## Calculated values of maximum atomic spin moment and degree of spin polarisation near the Fermi level across crystals of two elements

Using VASP at the r2SCAN+rVV10 level, we calculated the maximum atomic spin moment and degree of spin polarisation near the Fermi level of 10 crystals of two elements. The results are tabulated below. The crystal structures were relaxed beforehand with r2SCAN. The mean atomic mass in the table is not a calculated result but follows directly from the chemical formula.

| crystal | structure | max. spin moment of an atom (μB) | degree of spin polarisation (%) | mean atomic mass (u) |
|---|---|---|---|---|
| VO2 | rutile | 1.12 | 100 | 27.6 |
| VO2 | P4_2/mnm | 1.12 | 100 | 27.6 |
| Co2As | P4/nmm | 1.54 | 45 | 64.3 |
| CoCu3 | Cu3Au type | 1.79 | 41 | 62.4 |
| CoNi2 | CdI2 type | 1.92 | 73 | 58.8 |
| CoNi3 | Cu3Au type | 1.99 | 81 | 58.8 |
| Co7Ir3 | P3m1 | 2.03 | 38 | 98.9 |
| VAg3 | Cu3Au type | 2.79 | 25 | 93.6 |
| Fe3Pt | Cu3Au type | 3.05 | 80 | 90.7 |
| MnIr | Cmmm | 3.76 | 3 | 123.6 |

Crystals with a higher degree of spin polarisation near the Fermi level generally have a lower mean atomic mass, although the trend is not without exceptions. Compare Fe3Pt with CoCu3: the former has the higher degree of spin polarisation near the Fermi level, at 80 % against 41 %, but its mean atomic mass of 90.7 u is higher than the 62.4 u of CoCu3.